# Mean nearest-neighbour distance and density for a set of crystals of space group P-6m2

In this exercise we work with 8 crystals of space group P-6m2, whose mean nearest-neighbour distance and density were computed at the rSCAN level in VASP. Mean atomic masses need no calculation of this kind, since they follow from the formula.

```
crystal	mean nearest-neighbour distance (Å)	density (g/cm³)	mean atomic mass (u)
TiWN2	2.15	10.88	64.9
HfTiN2	2.18	10.04	63.6
Nb4WC2N3	2.23	9.37	62.2
Nb5MoN6	2.22	8.20	53.7
CsSr2AsI2	3.39	4.27	106.1
RbSr2AsI2	3.36	4.11	98.2
NaSr2AsI2	3.20	4.06	87.8
KSr2AsI2	3.32	3.91	90.5
```

Mean nearest-neighbour distance and density tend to move in opposite directions here, a larger mean nearest-neighbour distance mostly coming with a lower density. CsSr2AsI2 runs against this trend. Its mean nearest-neighbour distance is larger than that of NaSr2AsI2 (3.39 Å against 3.20 Å), yet its density is higher (4.27 g/cm³ against 4.06 g/cm³). Keep in mind that some of these crystals exist only on paper, and calculations like these do not tell us whether all of them can be made.